Defect formation energy and maximum atomic spin moment of point defects in crystals that contain gadolinium

Below are the defect formation energy and maximum atomic spin moment of 8 point defects in crystals that contain gadolinium. The calculations used PBE as implemented in VASP.

| crystal | crystal structure | defect | defect formation energy (eV) | max. spin moment of an atom (μB) |
|---|---|---|---|---|
| NaGdO2 | I4_1/amd | Gd vacancy, cell of 31 atoms | 11.19 | 6.754 |
| LaGdH6 | R-3m | Gd vacancy, cell of 31 atoms | 6.36 | 6.767 |
| Na3GdBr6 | R3 | Na vacancy (site 3 of 3), cell of 29 atoms | 4.27 | 6.764 |
| GdInN2 | R-3m | In vacancy, cell of 27 atoms | 4.02 | 6.743 |
| GdH3O3 | P6_3/m | O vacancy, cell of 27 atoms | 3.83 | 6.793 |
| GdPdRuSi2 | I-4m2 | Pd-on-Si antisite, cell of 25 atoms | 1.27 | 6.790 |
| LaGdO3 | P3m1 | Li interstitial, +1% biaxial strain in the (0001) plane, cell of 31 atoms | 1.10 | 6.712 |
| GdYSb2 | R-3m | Gd-on-Y antisite, cell of 28 atoms | 0.01 | 6.783 |

The defect formation energy is highest for the Gd vacancy in NaGdO2, at 11.19 eV, and lowest for the Gd-on-Y antisite in GdYSb2, at 0.01 eV. Knowing the maximum atomic spin moment of a crystal in this table tells little about its defect formation energy.

All defects here are neutral, and their energies are for atoms exchanged with the pure elements.